**Effective electron mass, minimum direct gap and effective hole mass computed for single layers that contain selenium**

Calculated effective electron mass, minimum direct gap and effective hole mass of 11 single layers that contain selenium (GLLB-SC, GPAW). Structures were relaxed beforehand with r2SCAN+D3(BJ).

```json
[
  {"crystal": "Sb4Se3S3", "electron mass (mₑ)": 0.24, "minimum direct gap (eV)": 2.2, "hole mass (mₑ)": 0.4},
  {"crystal": "HfPtSe2S2", "electron mass (mₑ)": 0.40, "minimum direct gap (eV)": 1.5, "hole mass (mₑ)": 0.4},
  {"crystal": "W3SeS5", "electron mass (mₑ)": 0.31, "minimum direct gap (eV)": 2.4, "hole mass (mₑ)": 0.4},
  {"crystal": "W2Se3S", "electron mass (mₑ)": 0.33, "minimum direct gap (eV)": 2.2, "hole mass (mₑ)": 0.4},
  {"crystal": "W2MoSeS5", "electron mass (mₑ)": 0.37, "minimum direct gap (eV)": 2.3, "hole mass (mₑ)": 0.5},
  {"crystal": "W2TeSe2S", "electron mass (mₑ)": 0.42, "minimum direct gap (eV)": 2.0, "hole mass (mₑ)": 0.5},
  {"crystal": "MoSe2", "electron mass (mₑ)": 0.50, "minimum direct gap (eV)": 2.0, "hole mass (mₑ)": 0.6},
  {"crystal": "MoTeSe", "electron mass (mₑ)": 0.51, "minimum direct gap (eV)": 1.8, "hole mass (mₑ)": 0.7},
  {"crystal": "AlSe", "electron mass (mₑ)": 0.37, "minimum direct gap (eV)": 4.1, "hole mass (mₑ)": 0.8},
  {"crystal": "Ga4Se3S", "electron mass (mₑ)": 0.28, "minimum direct gap (eV)": 3.5, "hole mass (mₑ)": 3.0},
  {"crystal": "InSe", "electron mass (mₑ)": 0.20, "minimum direct gap (eV)": 2.8, "hole mass (mₑ)": 4.3}
]
```

A larger effective electron mass tends to go with a smaller minimum direct gap, with some exceptions. Compared with Sb4Se3S3, AlSe has the larger effective electron mass (0.37 mₑ against 0.24 mₑ), yet its minimum direct gap of 4.1 eV is larger than the 2.2 eV of Sb4Se3S3. At 4.1 eV, the minimum direct gap of AlSe is the largest minimum direct gap in the table. At 1.5 eV, that of HfPtSe2S2 is the smallest minimum direct gap.